# Density of states near the Fermi level and maximum shift of a host atom across a set of boron interstitials

These 17 boron interstitials are listed with their density of states near the Fermi level and maximum shift of a host atom, which we calculated with r2SCAN in the unnamed code.

| crystal | crystal structure | defect | DOS within 0.4 eV of the Fermi level (states/eV per atom) | max. shift of a host atom (Å) |
|---|---|---|---|---|
| ScZnSi | P-6m2 | B interstitial, cell of 37 atoms | 0.41 | 0.32 |
| V15Ru | Pm-3m | B interstitial, cell of 33 atoms | 1.23 | 0.53 |
| ZrAs | P6_3/mmc | B interstitial, cell of 33 atoms | 0.42 | 0.13 |
| ZrH2 | I4/mmm | B interstitial, cell of 25 atoms | 0.26 | 0.11 |
| TaN | WC type | B interstitial, −2.4% biaxial strain in the (0001) plane, cell of 37 atoms | 0.20 | 0.08 |
| Ba2NaTa3O9 | P-3m1 | B interstitial, cell of 31 atoms | 0.18 | 1.30 |
| Co9Ge4B2 | I-42m | B interstitial, cell of 31 atoms | 0.43 | 1.10 |
| TaNbC2 | P-6m2 | B interstitial, cell of 49 atoms | 0.35 | 0.48 |
| Ti3MoN2 | Imm2 | B interstitial, −3% biaxial strain in the (001) plane, cell of 31 atoms | 0.56 | 0.11 |
| LiHg3 | P6_3/mmc | B interstitial, +1.2% biaxial strain in the (0001) plane, cell of 25 atoms | 0.29 | 0.18 |
| YB6 | Pm-3m | B interstitial, cell of 29 atoms | 0.09 | 0.56 |
| Be | hcp | B interstitial, cell of 73 atoms | 0.08 | 0.44 |
| CoSi2 | fluorite | B interstitial, cell of 49 atoms | 0.26 | 2.31 |
| In3Ni2 | P-3m1 | B interstitial, cell of 31 atoms | 0.29 | 0.33 |
| W3Mo2N5 | Cm | B interstitial, cell of 31 atoms | 0.39 | 0.80 |
| Sc2AlSi2 | P4/mbm | B interstitial, cell of 31 atoms | 0.36 | 0.08 |
| ThNi2 | cubic Laves | B interstitial, cell of 25 atoms | 0.89 | 0.39 |

Sorting by density of states near the Fermi level does not put the maximum shift of a host atom in any recognisable order.